Calculations with PBEsol in SIESTA 5.4.2 provided the maximum atomic spin moments of the 7 crystals of space group Fmm2 listed here. The mean atomic mass is not a calculated result but follows directly from the formula.

| crystal | max. spin moment of an atom (μB) | mean atomic mass (u) |
|---|---|---|
| CoNi2PtB2 | 0.852 | 65.50 |
| Fe2CoNi2Pt3 | 2.852 | 109.16 |
| Sc2Co2SiSn | 0.000 | 59.10 |
| Li2VSe2 | 2.723 | 44.55 |
| FeAg2SnS4 | 3.079 | 64.82 |
| MnFe2Co2 | 2.548 | 56.90 |
| MnCoNi2B2 | 1.919 | 42.15 |

The largest maximum atomic spin moment belongs to FeAg2SnS4 (3.079 μB). The smallest belongs to Sc2Co2SiSn (0.000 μB). The mean atomic mass does not follow the maximum atomic spin moment in any clear way here. The 3 crystals that contain iron have a mean maximum atomic spin moment of 2.826 μB. For the others, the mean is 1.373 μB.